**Volume per atom and density across crystals that contain sodium**

We calculate the volume per atom and density of 16 crystals that contain sodium with PBE in VASP 6.6.1 and collect the values in the table below. Unlike the other columns, the mean atomic mass follows directly from the formula.

```
crystal      structure  volume per atom (Å³)  mean atomic mass (u)  density (g/cm³)
NaHf3NbBi3        P6mm                  29.3                 159.8              9.1
BaNa2Te2        I4/mmm                  34.4                  87.7              4.2
NaScTe2           Cmmm                  56.1                  80.8              2.4
NaMo3       Cu3Au type                  16.5                  77.7              7.8
NaSr              R-3m                  48.6                  55.3              1.9
NaWF3           P6/mmm                  22.1                  52.8              4.0
Na3TlCl4        I4/mmm                  27.0                  51.9              3.2
Na3FeSb          Pm-3m                  40.6                  49.3              2.0
NaSc7            Fm-3m                  25.2                  42.2              2.8
Na4ICl3             P1                  26.4                  40.7              2.6
NaSc             Fd-3m                  28.8                  34.0              2.0
NaCl          wurtzite                  28.0                  29.2              1.7
NaAl         rock salt                  28.6                  25.0              1.4
NaAl         CsCl type                  23.6                  25.0              1.8
NaB4              P4mm                  12.4                  13.2              1.8
NaH4              Cmmm                   9.3                   5.4              1.0
```

The density ranges from 1.0 g/cm³ for NaH4 to 9.1 g/cm³ for NaHf3NbBi3. In most pairs of crystals, the one with the higher density also has the higher mean atomic mass. Compare NaSc7 with NaSr: NaSc7 has the higher density (2.8 g/cm³ versus 1.9 g/cm³) but the lower mean atomic mass (42.2 u versus 55.3 u). Why is NaSr less dense despite its heavier atoms? Each atom of NaSr occupies 48.6 Å³, while an atom of NaSc7 occupies 25.2 Å³, and this larger volume outweighs the higher mass.